### The volume per atom and density of selected crystals that contain aluminium, as calculated

For 11 crystals that contain aluminium, we report the volume per atom and density as obtained from calculations with SevenNet-0, run in SevenNet. Unlike the other columns, the mean atomic mass is not calculated in these runs. It is derived from the formula alone.

| crystal | structure | mean atomic mass (u) | volume per atom (Å³) | density (g/cm³) |
|---|---|---|---|---|
| SrAl2 | cubic Laves | 47.2 | 23.715 | 3.3 |
| TiTa2Al9 | C2/m | 54.4 | 15.956 | 5.7 |
| Mn4AlGaB4 | C2/m | 36.0 | 9.305 | 6.4 |
| SrAl4 | I4/mmm | 39.1 | 22.349 | 2.9 |
| AlCuF4 | R-3m | 27.8 | 10.752 | 4.3 |
| Al8Sb4AsP3 | R3m | 54.4 | 25.229 | 3.6 |
| Zr10Al3P3 | P-62m | 67.9 | 19.759 | 5.7 |
| TiAl2 | Cmmm | 33.9 | 15.995 | 3.5 |
| AlGa2As3 | P3m1 | 65.2 | 23.695 | 4.6 |
| AlInAsP | P3m1 | 61.9 | 24.809 | 4.1 |
| Al2O3 | Pnma | 20.4 | 8.405 | 4.0 |

Of all entries, Al8Sb4AsP3 has the largest volume per atom, at 25.229 Å³, while Al2O3 has the smallest volume per atom, at 8.405 Å³. Looking at the volume per atom and the mean atomic mass side by side, the two tend to increase together: a larger volume per atom mostly comes with a higher mean atomic mass.

An example that runs the other way is Al8Sb4AsP3, whose volume per atom of 25.229 Å³ is larger than the 19.759 Å³ of Zr10Al3P3, while its mean atomic mass, 54.4 u, is lower than the 67.9 u found for Zr10Al3P3. The crystals SrAl4 and TiTa2Al9 likewise depart from the tendency. Although SrAl4 has the larger volume per atom of the two, 22.349 Å³ against 15.956 Å³ for TiTa2Al9, it shows the lower mean atomic mass, 39.1 u against 54.4 u.